Calculations with PBE0@PBE in GPAW provide the minimum direct gaps of the 6 crystals of space group I4_1md compiled below. Structural relaxation preceded the calculations and was carried out with PBE. The mean atomic mass is not a result of the calculations but follows directly from the chemical formula.

| crystal | mean atomic mass (u) | minimum direct gap (eV) |
|---|---|---|
| NbN | 53.46 | 1.8 |
| Bi2TeS2 | 121.94 | 2.7 |
| NbNO | 40.97 | 3.5 |
| Ga2TeS2 | 66.23 | 3.6 |
| Au2BrCl | 127.32 | 3.7 |
| TaAlO4 | 45.32 | 5.3 |

The mean atomic mass shows no systematic dependence on the minimum direct gap among these crystals. Among the entries, the largest minimum direct gap belongs to TaAlO4, at 5.3 eV, and the smallest to NbN, at 1.8 eV.